**Elemental crystals: Fermi velocity and density of states near the Fermi level**

Listed below are 8 elemental crystals together with their Fermi velocity and density of states near the Fermi level, as obtained from calculations with LDA (VWN) in FLEUR. The geometries were not optimized with the present method. They had been relaxed with PBEsol in advance.

```json
[
  {"crystal": "Bi", "structure": "Pm-3m", "mean Fermi velocity (×10⁵ m/s)": 16.9, "DOS within 0.2 eV of the Fermi level (states/eV per atom)": 0.6},
  {"crystal": "Ag", "structure": "bcc", "mean Fermi velocity (×10⁵ m/s)": 13.7, "DOS within 0.2 eV of the Fermi level (states/eV per atom)": 0.3},
  {"crystal": "Si", "structure": "I4_1/amd", "mean Fermi velocity (×10⁵ m/s)": 12.8, "DOS within 0.2 eV of the Fermi level (states/eV per atom)": 0.4},
  {"crystal": "Sn", "structure": "I4_1/amd", "mean Fermi velocity (×10⁵ m/s)": 12.7, "DOS within 0.2 eV of the Fermi level (states/eV per atom)": 0.5},
  {"crystal": "Ge", "structure": "P6_3/mmc", "mean Fermi velocity (×10⁵ m/s)": 12.4, "DOS within 0.2 eV of the Fermi level (states/eV per atom)": 0.4},
  {"crystal": "Rb", "structure": "I4_1/amd", "mean Fermi velocity (×10⁵ m/s)": 6.5, "DOS within 0.2 eV of the Fermi level (states/eV per atom)": 0.9},
  {"crystal": "Ca", "structure": "bcc", "mean Fermi velocity (×10⁵ m/s)": 2.7, "DOS within 0.2 eV of the Fermi level (states/eV per atom)": 1.5},
  {"crystal": "Pr", "structure": "fcc", "mean Fermi velocity (×10⁵ m/s)": 1.4, "DOS within 0.2 eV of the Fermi level (states/eV per atom)": 6.4}
]
```

As a rule, though not without exceptions, a higher density of states near the Fermi level is accompanied by a lower Fermi velocity. The trend does not hold for all pairs. The density of states near the Fermi level of Bi is higher than that of Ge (0.6 states/eV per atom against 0.4 states/eV per atom), but its Fermi velocity is higher (16.9 ×10⁵ m/s against 12.4 ×10⁵ m/s). The highest Fermi velocity in the table belongs to Bi (16.9 ×10⁵ m/s), whereas the lowest Fermi velocity is found for Pr (1.4 ×10⁵ m/s).